The table lists the density and mean nearest-neighbour distance of 6 crystals of space group P3_221, calculated with PBE+D3(BJ) in GPAW. Unlike the other columns, the mean atomic mass follows directly from the formula.

```json
[
  {"crystal": "S", "mean atomic mass (u)": 32.06, "density (g/cm³)": 2.282, "mean nearest-neighbour distance (Å)": 2.09},
  {"crystal": "HgS", "mean atomic mass (u)": 116.33, "density (g/cm³)": 8.245, "mean nearest-neighbour distance (Å)": 2.42},
  {"crystal": "Se", "mean atomic mass (u)": 78.97, "density (g/cm³)": 5.420, "mean nearest-neighbour distance (Å)": 2.45},
  {"crystal": "HgSe", "mean atomic mass (u)": 139.78, "density (g/cm³)": 9.034, "mean nearest-neighbour distance (Å)": 2.57},
  {"crystal": "HgTe", "mean atomic mass (u)": 164.09, "density (g/cm³)": 9.035, "mean nearest-neighbour distance (Å)": 2.76},
  {"crystal": "Te", "mean atomic mass (u)": 127.60, "density (g/cm³)": 6.678, "mean nearest-neighbour distance (Å)": 2.91}
]
```

The mean nearest-neighbour distance ranges from 2.09 Å for S to 2.91 Å for Te. The table shows a tendency for the mean nearest-neighbour distance to increase with the mean atomic mass. HgS and Se go against this tendency: HgS has the higher mean atomic mass (116.33 u against 78.97 u), yet its mean nearest-neighbour distance is smaller (2.42 Å against 2.45 Å). The series HgS 2.42 Å, HgSe 2.57 Å, HgTe 2.76 Å replaces one element by the next heavier member of its group, and the mean nearest-neighbour distance increases each time.